### Screening of films with (11-20) faces by electron affinity, minimum direct gap and ionisation energy

Here are 10 films with (11-20) faces with their electron affinity, minimum direct gap and ionisation energy. Every value was computed with r2SCAN+D3(BJ), and the runs were done in the unnamed plane-wave code.

| crystal | crystal structure | film | electron affinity (eV) | minimum direct gap (eV) | ionisation energy (eV) |
|---|---|---|---|---|---|
| KClO3(11-20) | R3m | 11.4 Å | 1.0 | 5.734 | 6.734 |
| KYS2(11-20) | R-3m | 4.1 Å | 2.0 | 3.559 | 5.559 |
| LiSbO3(11-20) | R-3 | 7.8 Å | 5.0 | 2.700 | 7.655 |
| AlN(11-20) | P6_3/mmc | 9.9 Å | 2.2 | 2.597 | 4.805 |
| CdCN2(11-20) | R-3m | 12.3 Å | 2.5 | 2.565 | 5.064 |
| GaInP2(11-20) | P3m1 | 8.0 Å | 3.7 | 2.161 | 5.634 |
| Li5NCl2(11-20) | R-3m | 3.6 Å | 1.6 | 1.410 | 3.060 |
| GaInAsP(11-20) | R3m | 10.4 Å | 4.1 | 1.399 | 5.288 |
| ScGaCu2O4(11-20) | P-3m1 | 6.2 Å | 3.1 | 1.388 | 4.472 |
| ScInN2(11-20) | R-3m | 14.8 Å | 3.5 | 0.818 | 4.286 |

Sorting the table by ionisation energy shows that the minimum direct gap mostly increases along with it, in the sense that a higher ionisation energy tends to go with a larger minimum direct gap. An exception to this trend shows up with GaInP2(11-20) and AlN(11-20). Although GaInP2(11-20) has the higher ionisation energy of the two (5.634 eV against 4.805 eV), its minimum direct gap is smaller, at 2.161 eV against 2.597 eV. The same happens with ScGaCu2O4(11-20) and Li5NCl2(11-20). Although ScGaCu2O4(11-20) has the higher ionisation energy of the two (4.472 eV versus 3.060 eV), its minimum direct gap is smaller, with 1.388 eV for ScGaCu2O4(11-20) against 1.410 eV for Li5NCl2(11-20). At the top of the range, the minimum direct gap of KClO3(11-20) is largest, at 5.734 eV. At the bottom sits ScInN2(11-20), with 0.818 eV.